For 16 films that contain molybdenum, the table reports the surface energy and work function as calculated with PBEsol in SIESTA 5.4.2.

\begin{tabular}{lrrrr}
\hline
crystal & crystal structure & film & surface energy (J/m²) & work function (eV) \\
\hline
TaWMo(100) & Fmm2 & 7.9 Å & 4.00 & 3.502 \\
WMo6(110) & C2/m & 4.3 Å & 3.44 & 4.003 \\
WMoN(11-20) & R3m & 7.2 Å & 3.37 & 3.963 \\
Ta2WMo2(010) & Fmmm & 6.9 Å & 3.26 & 4.484 \\
MoB(110) & I4\_1/amd & 4.4 Å & 3.17 & 4.780 \\
TiCoMo(010) & Ima2 & 5.8 Å & 3.11 & 3.243 \\
VMoN2(11-20) & P-6m2 & 4.2 Å & 2.99 & 3.802 \\
HfMoSi(001) & Pnma & 8.1 Å & 2.78 & 4.064 \\
Ta3Mo3N4(110) & P4mm & 6.4 Å & 2.53 & 3.312 \\
TaMoN2(10-10) & P-3m1 & 9.9 Å & 2.42 & 4.126 \\
MoN(10-10) & P6\_3/mmc & 9.8 Å & 2.37 & 4.707 \\
WMo2Si6(001) & C222 & 6.6 Å & 2.36 & 4.218 \\
AgMo(010) & P2\_1/m & 12.3 Å & 2.23 & 4.360 \\
HfMoN2(11-20) & P-6m2 & 8.9 Å & 1.82 & 3.643 \\
TiMoSi2Ge2(100) & C2 & 8.4 Å & 1.79 & 4.330 \\
KAgMo2C2(11-20) & P-6m2 & 9.3 Å & 1.10 & 2.411 \\
\hline
\end{tabular}

Of all entries, MoB(110) has the largest work function (4.780 eV) and KAgMo2C2(11-20) the smallest work function (2.411 eV). Knowing the surface energy of a crystal here says little about its work function. With surface energies of 3.17 J/m² and 3.11 J/m², MoB(110) and TiCoMo(010) are close in surface energy. Their work functions, 4.780 eV and 3.243 eV, are not.